## Density of states near the Fermi level and Fermi velocity of elemental crystals

Listed here are 12 elemental crystals with their density of states near the Fermi level and Fermi velocity. The values come from calculations with WC+SOC, run in FLEUR. Relaxed structures served as input, obtained beforehand with r2SCAN.

```
crystal  structure  DOS within 0.2 eV of the Fermi level (states/eV per atom)  mean Fermi velocity (×10⁵ m/s)
Ag             fcc                                                       0.27                            14.0
Ag        P6_3/mmc                                                       0.28                            13.4
Ag             hcp                                                       0.29                            13.0
Cu             fcc                                                       0.30                            10.8
Au             fcc                                                       0.30                            12.7
Mg             hcp                                                       0.38                            10.3
In             fcc                                                       0.46                            14.1
Sn        I4_1/amd                                                       0.49                            12.2
Hf             hcp                                                       0.86                             3.3
Zr             hcp                                                       1.14                             2.8
Ti             hcp                                                       1.17                             2.5
Pd             fcc                                                       2.22                             2.8
```

The Fermi velocity and the density of states near the Fermi level mostly move in opposite directions in this table. Against the trend, In combines a higher Fermi velocity than Ag (hcp) (14.1 ×10⁵ m/s versus 13.0 ×10⁵ m/s) with a higher density of states near the Fermi level (0.46 states/eV per atom versus 0.29 states/eV per atom). Another exception is formed by Sn and Mg, since Sn combines the higher Fermi velocity (12.2 ×10⁵ m/s, versus 10.3 ×10⁵ m/s for Mg) with a density of states near the Fermi level that is higher (0.49 states/eV per atom, versus 0.38 states/eV per atom). In this set the density of states near the Fermi level is highest for Pd (2.22 states/eV per atom) and lowest for Ag (fcc) (0.27 states/eV per atom).